The density and longitudinal speed of sound of 6 crystals that contain tin are tabulated below. I obtained them from calculations with optB86b-vdW, carried out in VASP.

| crystal | structure | density (g/cm³) | longitudinal speed of sound (km/s) |
|---|---|---|---|
| PtSn2 | fluorite | 10.42 | 3.5 |
| ThSn3 | Cu3Au type | 9.24 | 3.6 |
| SnBi | rock salt | 8.64 | 3.0 |
| BaSnO3 | cubic perovskite | 7.08 | 6.2 |
| SnSb | rock salt | 6.86 | 3.6 |
| Ba2TiSnO6 | Fm-3m | 6.62 | 6.7 |

Ba2TiSnO6 has the highest longitudinal speed of sound in the table, at 6.7 km/s, and SnBi the lowest longitudinal speed of sound, at 3.0 km/s. The data show an inverse link between longitudinal speed of sound and density, although some crystals may not follow it. An example against the trend: PtSn2 has a higher longitudinal speed of sound than SnBi, 3.5 km/s compared with 3.0 km/s, and still a higher density, 10.42 g/cm³ compared with 8.64 g/cm³.